Crystals that contain nickel: volume per atom, net spin moment per atom and formation energy

For 10 crystals that contain nickel, the volume per atom, net spin moment per atom and formation energy were calculated with r2SCAN using the unnamed plane-wave code and are given below. No calculation is involved in the mean atomic mass, which is given by the formula of each crystal.

| crystal | volume per atom (Å³) | net moment per atom (μB) | formation energy (eV/atom) | mean atomic mass (u) |
|---|---|---|---|---|
| Fe5Co2Ni2Pt (P4mm) | 11.959 | 2.078 | -0.14 | 70.96 |
| FeNi (Pmma) | 11.269 | 1.815 | -0.07 | 57.27 |
| NiAg (P4/mmm) | 13.792 | 0.220 | 0.35 | 83.28 |
| CoNi3Cu8Ag4 (P3m1) | 12.857 | 0.216 | 0.19 | 73.43 |
| Ni2Cu2N (P4/mmm) | 10.541 | 0.143 | 0.21 | 51.70 |
| Al2NiCu3O6 (C2/m) | 10.100 | 0.083 | -1.84 | 33.27 |
| Ba6Ni5O15 (R32) | 13.934 | 0.077 | -2.03 | 52.21 |
| La2NiS4 (I4/mmm) | 21.562 | 0.000 | -1.91 | 66.39 |
| La2NiO4 (I4/mmm) | 13.408 | 0.000 | -2.97 | 57.22 |
| NiF2 (P4_2/mnm) | 11.028 | 0.000 | -2.26 | 32.23 |

A higher formation energy is in general accompanied by a larger net spin moment per atom. The tendency is not followed by Ni2Cu2N and Fe5Co2Ni2Pt. Although the formation energy of Ni2Cu2N is higher (0.21 eV/atom against -0.14 eV/atom), its net spin moment per atom is smaller than that of Fe5Co2Ni2Pt (0.143 μB against 2.078 μB).